Each row gives formation energy, maximum zone-centre phonon frequency without LO shift, elastic constant C44 and transverse speed of sound for one of 11 crystals that contain scandium. The values come from PBE calculations in the unnamed plane-wave code.

```
crystal	structure	formation energy (eV/atom)	max. phonon at Γ, no LO shift (cm⁻¹)	C44 (GPa)	transverse speed of sound (km/s)
MgScTlAg	F-43m	-0.25	199	43.21	1.9
Sc3Ru2	P6_3/m	-0.28	378	29.76	2.3
La3ScGe3	P-6m2	-0.72	242	38.67	2.2
ScAuSn	half-Heusler	-0.77	194	54.37	2.2
NaSc2HgTe4	P4/mmm	-0.80	209	14.70	1.9
Sc4GaN5	I4/mmm	-1.48	674	155.98	5.5
Sc4GaN5	R-3m	-1.50	647	102.56	5.0
YSc3AlN5	R3m	-1.61	653	127.53	5.3
YSc4N5	I4/mmm	-1.81	617	151.13	5.6
ScAlBi2O6	P-6m2	-2.08	770	79.92	2.6
La2ScAlO6	R3	-3.15	603	31.96	3.0
```

Crystals with a higher elastic constant C44 mostly have a higher transverse speed of sound as well. MgScTlAg and Sc3Ru2 go against this tendency. MgScTlAg has the higher elastic constant C44 of the two (43.21 GPa against 29.76 GPa). Yet its transverse speed of sound is lower: 1.9 km/s against 2.3 km/s. Mean transverse speed of sound: 5.3 km/s for the 4 crystals that contain nitrogen, 2.3 km/s for the rest.